Listed below are 11 crystals of space group C2/m with their Young's modulus, transverse speed of sound and density, all calculated in MACE 0.3.16 with MACE-MPA-0.

| crystal | Young's modulus (GPa) | transverse speed of sound (km/s) | density (g/cm³) |
|---|---|---|---|
| Hf6CN5 | 383.4 | 3.3 | 13.6 |
| Zr5VN6 | 311.6 | 4.2 | 6.9 |
| Hf2SiGeO8 | 293.8 | 3.9 | 7.6 |
| ZrTaCo4Si4 | 286.9 | 3.8 | 7.9 |
| Co4Pd | 240.6 | 3.1 | 9.5 |
| Sr2LaTaN4 | 192.1 | 3.3 | 7.2 |
| V2CoNiSi8 | 152.1 | 3.7 | 4.4 |
| Sr2HfTaO6 | 130.7 | 2.5 | 7.7 |
| TaNb4As5 | 125.2 | 2.3 | 8.4 |
| Mg6ZnGeSe8 | 95.9 | 2.9 | 4.5 |
| Na5Li2AgO4 | 40.5 | 2.3 | 2.8 |

The 3 crystals that contain silicon have a mean transverse speed of sound of 3.8 km/s. The others average 3.0 km/s. Crystals with a higher transverse speed of sound tend to have a higher Young's modulus, though not in every case. One exception is ZrTaCo4Si4. It has a higher transverse speed of sound than Hf6CN5, 3.8 km/s against 3.3 km/s, but a lower Young's modulus, 286.9 GPa against 383.4 GPa.